# Crystals of three elements with their calculated formation energy and elastic constant C12

Listed are 9 crystals of three elements and their formation energy and elastic constant C12. The calculations used MACE-MPA-0 and were carried out in MACE.

```
crystal    structure  formation energy (eV/atom)  C12 (GPa)
Co2NiCu2         R3m                      0.0176     120.37
TaBO4       I4_1/amd                     -2.8537      25.99
MgGeN2           R3m                     -0.4409      75.81
YSc5N6         P-3m1                     -1.8946      82.85
Ta3Mn3Sn2      P-6m2                      0.1072     107.25
NbGeC2          P3m1                      0.2163     123.17
Mn2Au3Rh3      P-4m2                     -0.0747     132.92
MnFeSi4         I422                     -0.2509      99.13
Al4WC5          R-3m                      0.2932     192.12
```

Where the formation energy is higher, the elastic constant C12 is mostly higher too. Compare Ta3Mn3Sn2 with Mn2Au3Rh3. With 0.1072 eV/atom against -0.0747 eV/atom, Ta3Mn3Sn2 has the higher formation energy. Its elastic constant C12, however, is lower, at 107.25 GPa against 132.92 GPa. Al4WC5 has the highest formation energy in the table, 0.2932 eV/atom. The lowest formation energy belongs to TaBO4, at -2.8537 eV/atom.